## Point defects in crystals that contain selenium and their calculated change in volume per atom and distance to the site's neighbours

Calculations with SevenNet-0 in SevenNet 0.13.0 supply the change in volume per atom and distance to the site's neighbours of the 12 point defects in crystals that contain selenium shown below.

```
crystal       crystal structure                      defect  change in volume (%)  mean distance to neighbours (Å)
TaPbSe2                   P-6m2                     11.1% W                 -0.81                             2.59
CrCuSe2                     R3m                    14.3% Co                 -0.16                             2.39
Mg2Mn3AlSe8                R-3m  Ga-doped, cell of 28 atoms                 -0.14                             2.51
Zn3Hg2PbSe6                  Cm  In-doped, cell of 36 atoms                  0.18                             2.66
CdAg2SnSe2S2               Fmm2  As-doped, cell of 32 atoms                  0.70                             2.57
ZnCdSe2                    P3m1  Te-doped, cell of 36 atoms                  1.18                             2.74
Zr2Sn2Se3S5                  Cm  Cl-doped, cell of 24 atoms                  1.21                             2.79
AlGaAg2Se4                  I-4  Hg-doped, cell of 32 atoms                  1.50                             2.67
Cd3Hg3SeS5                 P3m1                    6.67% Bi                  2.09                             2.81
CdSe                   wurtzite                     12.5% I                  3.37                             2.99
Sn2SeS                     R-3m  Br-doped, cell of 28 atoms                  3.46                             3.19
MgHgSe2                    P3m1                      25% Sb                  6.17                             2.78
```

In general, a larger change in volume per atom is accompanied by a larger distance to the site's neighbours, though the relation is not strict. Compare Ga-doped Mg2Mn3AlSe8 and TaPbSe2 with 11.1% W: the change in volume per atom is larger for Ga-doped Mg2Mn3AlSe8 (-0.14 % against -0.81 %), whereas the distance to the site's neighbours of Ga-doped Mg2Mn3AlSe8 is smaller (2.51 Å against 2.59 Å). This does not follow the tendency.